This brief covers 9 single layers that contain oxygen. For each, it gives ionisation energy, electron affinity and band gap. The values come from PBE calculations run in GPAW 26.7.0. Structure relaxation used a different method: PBEsol.

```
crystal,ionisation energy (eV),electron affinity (eV),band gap (eV)
NiCl2O8,7.78,6.113,1.67
MoO2,6.65,5.652,0.99
WMoO4,6.50,5.318,1.18
Hf2SnO6,8.17,4.746,3.42
PdSeO3,5.26,4.076,1.19
BePO3,6.57,3.374,3.19
SnPbO2,4.68,2.154,2.52
MgO,4.76,1.566,3.19
GeSiO3,5.87,1.533,4.34
```

The ionisation energy and the electron affinity tend to rise together. Crystals with a higher ionisation energy mostly have a larger electron affinity. Hf2SnO6 and MoO2 form an exception. Hf2SnO6 has a higher ionisation energy (8.17 eV against 6.65 eV). Its electron affinity is smaller all the same (4.746 eV against 5.652 eV). One more case is GeSiO3 against SnPbO2. For ionisation energy, GeSiO3 has 5.87 eV and SnPbO2 has 4.68 eV. For electron affinity, GeSiO3 has 1.533 eV and SnPbO2 has 2.154 eV. GeSiO3 thus combines the higher ionisation energy with the smaller electron affinity. WMoO4 and BePO3 have nearly the same ionisation energy: 6.50 eV and 6.57 eV. Their electron affinities differ clearly: 5.318 eV and 3.374 eV.